A table of point defects in crystals that contain tungsten with their distance to the site's neighbours, change in volume per atom and gap between filled and empty levels

We start from a table of 6 point defects in crystals that contain tungsten. The columns give the distance to the site's neighbours, change in volume per atom and gap between filled and empty levels, which were obtained from r2SCAN calculations run in the unnamed code.

```
crystal	crystal structure	defect	mean distance to neighbours (Å)	change in volume (%)	gap between filled and empty levels (eV)
CaWO4	I4_1/a	12.5% Ba	2.645	3.56	4.66
WMo2Si6	C222	P-doped, cell of 36 atoms	2.615	0.09	0.00
SrWO4	I4_1/a	25% Lu	2.372	-6.15	0.10
MgWO4	P2/c	In-doped, cell of 24 atoms	2.164	2.93	0.00
WO3	P4/nmm	25% Ti	1.911	-0.14	0.00
HfW2O8	P-3m1	Mo-doped, cell of 33 atoms	1.765	-0.01	4.09
```

In this set of crystals, knowing the gap between filled and empty levels tells us little about the change in volume per atom.